**Crystals of space group Imm2: effective electron mass, volume per atom, minimum direct gap and effective hole mass**

For 14 crystals of space group Imm2, the table gives the effective electron mass, volume per atom, minimum direct gap and effective hole mass as calculated with PBEsol in VASP.

```
crystal       electron mass (mₑ)  volume per atom (Å³)  minimum direct gap (eV)  hole mass (mₑ)
CaZrAl2O6                  1.186                   9.9                     3.61            1.16
BaGe6N8                    0.773                  13.8                     3.23            1.24
Mg3Zn4Se4S3                0.159                  22.5                     1.81            0.44
Mg2Cd2SiGeO8               0.274                  11.0                     1.71            1.05
ZrHfSiGeO8                 0.428                  10.6                     1.44            1.62
Si4SnC5                    0.291                  11.3                     0.92            0.59
Ga3Sb2As5                  0.157                  26.5                     0.86            0.26
AlGa4In2N7                 0.127                  12.3                     0.81            0.37
HfSiGePbO8                 0.219                  10.9                     0.71            1.62
Al3GaInSb5                 0.054                  30.2                     0.57            0.11
MgSc2PbO6                  0.371                  12.1                     0.54            0.95
Zn3Hg2SeS4                 0.071                  22.2                     0.46            0.18
AlGa3InAs5                 0.029                  23.8                     0.37            0.07
Al2GaIn2Sb5                0.026                  31.2                     0.31            0.06
```

The volume per atom ranges from 9.9 Å³ for CaZrAl2O6 to 31.2 Å³ for Al2GaIn2Sb5. Where the effective hole mass is larger, the volume per atom tends to be smaller.

The tendency fails for BaGe6N8 against Si4SnC5: the effective hole mass of BaGe6N8 is larger (1.24 mₑ versus 0.59 mₑ), and still its volume per atom is larger (13.8 Å³ versus 11.3 Å³). On average, the volume per atom is 29.3 Å³ for the 3 crystals that contain antimony and 14.6 Å³ for the others.